Crystals of space group P-3m1: calculated mean nearest-neighbour distance and density

For 11 crystals of space group P-3m1, we calculated the mean nearest-neighbour distance and density with PBEsol, using Quantum ESPRESSO, and the results are collected in the table below. Unlike the other columns, the mean atomic mass comes from the formula rather than from the calculations.

```
crystal      mean nearest-neighbour distance (Å)  density (g/cm³)  mean atomic mass (u)
Sc3GaCu4O8                                1.8842             5.02                    37
GaIn3Cu4O8                                1.9043             6.41                    50
K2W3O9                                    2.0490             7.32                    55
WMoN2                                     2.1643            12.96                    77
Sc5VN6                                    2.1836             4.71                    30
Zr4Nb2C3N3                                2.2563             7.42                    52
Al3Co2Ir                                  2.4622             8.99                    65
Ba2ZrTiS6                                 2.6250             4.31                    61
Hg2PdPt3Te6                               2.6724            10.67                   155
GaIn2As3                                  2.7398             6.83                    87
TiAl                                      2.7713             3.79                    37
```

The mean atomic mass and the density largely move together, so a higher mean atomic mass mostly comes with a higher density. An exception is Ba2ZrTiS6: its mean atomic mass is higher than that of GaIn3Cu4O8 (61 u against 50 u), yet its density is lower (4.31 g/cm³ against 6.41 g/cm³). Although the atoms of Ba2ZrTiS6 are heavier, it is the less dense of the two, because they take up more room, with a volume per atom of 23.3 Å³ against 12.9 Å³ for GaIn3Cu4O8.